This page collects calculated values of surface energy and density of states near the Fermi level for 9 films with (11-20) faces. All calculations were carried out in the unnamed plane-wave code with PBEsol.

```
crystal           crystal structure   film  surface energy (J/m²)  DOS within 0.2 eV of the Fermi level (states/eV per atom)
HfTaNbC3(11-20)                P3m1  9.5 Å                   3.65                                                       0.34
ZrHfC2(11-20)                 P-6m2  8.3 Å                   3.63                                                       0.38
HfMoCN(11-20)                  P3m1  5.9 Å                   2.88                                                       0.61
ZrTaNb2N4(11-20)               P3m1  4.5 Å                   2.75                                                       0.76
ZrNbN2(11-20)                 P-6m2  9.1 Å                   2.69                                                       0.56
ZrV2CN2(11-20)                 P3m1  7.6 Å                   2.43                                                       0.52
MoSiC2(11-20)                  P3m1  6.2 Å                   2.13                                                       0.35
VGaC2(11-20)                   P3m1  5.1 Å                   1.51                                                       0.34
LaAlSi2(11-20)                P-3m1  8.3 Å                   1.07                                                       0.41
```

Within this table, knowing the density of states near the Fermi level of a crystal gives little indication of its surface energy. A mean density of states near the Fermi level of 0.61 states/eV per atom is found for the 4 crystals that contain nitrogen, against 0.36 states/eV per atom for all other entries.